Band gap, formation energy and mean nearest-neighbour distance of crystals of 5 elements

The rows hold 12 crystals of 5 elements. Their band gap, formation energy and mean nearest-neighbour distance are calculated values, obtained with PBEsol in the unnamed plane-wave code. Mean atomic mass comes from the formula alone, not from the calculations.

| crystal | structure | band gap (eV) | formation energy (eV/atom) | mean nearest-neighbour distance (Å) | mean atomic mass (u) |
|---|---|---|---|---|---|
| AlGa2In3AsN5 | P3m1 | 0.0 | −0.18 | 2.0507 | 55 |
| ZnCuAgSnSe4 | I-4 | 0.0 | −0.33 | 2.4400 | 84 |
| AlInCu2SeS3 | P1 | 0.6 | −0.63 | 2.3110 | 56 |
| Sr2CaMgCu4As4 | C2/m | 0.0 | −0.69 | 2.6060 | 66 |
| Hf2TiCo3SiGe2 | Pm | 0.0 | −0.74 | 2.4541 | 84 |
| ScAlGa4In2S12 | P1 | 1.1 | −0.80 | 2.3614 | 48 |
| LiNb2AgN3F3 | C2 | 1.2 | −1.55 | 1.9392 | 40 |
| BaAl2Pb3Bi2O12 | I4mm | 0.0 | −1.64 | 2.1164 | 71 |
| LiTaP3HO10 | C2 | 0.3 | −2.01 | 1.5427 | 28 |
| BaNb2Al2Pb3O12 | I4mm | 1.1 | −2.41 | 2.0899 | 60 |
| ZrTiSnPbO6 | Pmm2 | 1.5 | −2.44 | 2.0131 | 56 |
| BaSrTiNbO6 | Pmmm | 0.0 | −3.11 | 2.1551 | 46 |

At the top for mean nearest-neighbour distance stands Sr2CaMgCu4As4, with 2.6060 Å. At the bottom stands LiTaP3HO10, with 1.5427 Å. Where the mean atomic mass is higher, the mean nearest-neighbour distance is mostly larger too. BaNb2Al2Pb3O12 and ScAlGa4In2S12 go against this. BaNb2Al2Pb3O12 has the higher mean atomic mass (60 u against 48 u) but the smaller mean nearest-neighbour distance (2.0899 Å against 2.3614 Å). Band gaps from PBEsol are usually smaller than measured ones.